Below are the lattice parameter a, lattice parameter b and minimum direct gap of 8 crystals of space group P2/m that contain oxygen. None of these numbers are measured. They come from LDA calculations done in VASP. The mean atomic mass column comes from the chemical formula alone, not from the calculations.

| crystal | mean atomic mass (u) | a (Å) | b (Å) | minimum direct gap (eV) |
|---|---|---|---|---|
| Si3GeO8 | 23.74 | 4.22 | 2.729 | 3.978 |
| ZrSi3O8 | 25.29 | 4.31 | 2.800 | 1.224 |
| ZrTi3O8 | 30.23 | 4.61 | 3.010 | 2.002 |
| Mg4ZnCdO6 | 30.92 | 5.23 | 3.009 | 2.761 |
| HfSi3O8 | 32.56 | 4.30 | 2.797 | 1.704 |
| HfTi3O8 | 37.51 | 4.60 | 2.999 | 1.994 |
| AlInCu2O4 | 41.61 | 5.36 | 3.030 | 1.356 |
| Mg4CdHgO6 | 42.18 | 5.29 | 3.056 | 1.487 |

On the whole, the lattice parameter b rises along with the lattice parameter a: where the lattice parameter a is larger, the lattice parameter b is usually larger too. An example that does not fit is Mg4ZnCdO6 against ZrTi3O8: 5.23 Å against 4.61 Å in lattice parameter a, but 3.009 Å against 3.010 Å in lattice parameter b, so the lattice parameter b of Mg4ZnCdO6 is smaller. Averaged over the 3 entries that contain silicon, the lattice parameter a is 4.28 Å, compared with 5.02 Å for the remaining ones. Looking at the lattice parameter a, the range runs from 4.22 Å for Si3GeO8 up to 5.36 Å for AlInCu2O4.